# Table of minimum direct gap and electron affinity: films that contain tellurium

For 11 films that contain tellurium I calculated the minimum direct gap and electron affinity with HSEsol, using VASP. The results are in the table. The geometries come from an earlier relaxation with r2SCAN.

| crystal | crystal structure | film | minimum direct gap (eV) | electron affinity (eV) |
|---|---|---|---|---|
| Ag2HgSiTe4(100) | I-42m | 9.4 Å | 1.090 | 4.8 |
| MgTe(001) | rock salt | 14.9 Å | 1.546 | 4.4 |
| ZnHgTeSe(11-20) | R3m | 6.5 Å | 1.740 | 4.2 |
| Cd2HgTeS2(11-20) | P3m1 | 6.4 Å | 2.057 | 4.1 |
| Sc2GeTe4(100) | I-4m2 | 5.8 Å | 1.835 | 3.9 |
| ZnHg2Te3(010) | Imm2 | 6.9 Å | 1.669 | 3.9 |
| GeSnTeSe(11-20) | R3m | 4.2 Å | 1.823 | 3.8 |
| HgCdTe2(11-20) | P3m1 | 6.9 Å | 2.054 | 3.8 |
| Cd2Hg3Te3Se2(010) | Cm | 4.6 Å | 2.205 | 3.6 |
| Cd5TeSe2S2(100) | I-4m2 | 4.3 Å | 2.356 | 3.6 |
| Zn5TeSeS3(010) | Imm2 | 7.9 Å | 2.413 | 3.3 |

The minimum direct gap ranges from 1.090 eV for Ag2HgSiTe4(100) to 2.413 eV for Zn5TeSeS3(010). As a rule in this table, a larger electron affinity goes together with a smaller minimum direct gap. Cd2HgTeS2(11-20) and GeSnTeSe(11-20) go against this. Cd2HgTeS2(11-20) has the larger electron affinity of the two, 4.1 eV compared with 3.8 eV, but its minimum direct gap, 2.057 eV, is larger than the 1.823 eV of GeSnTeSe(11-20).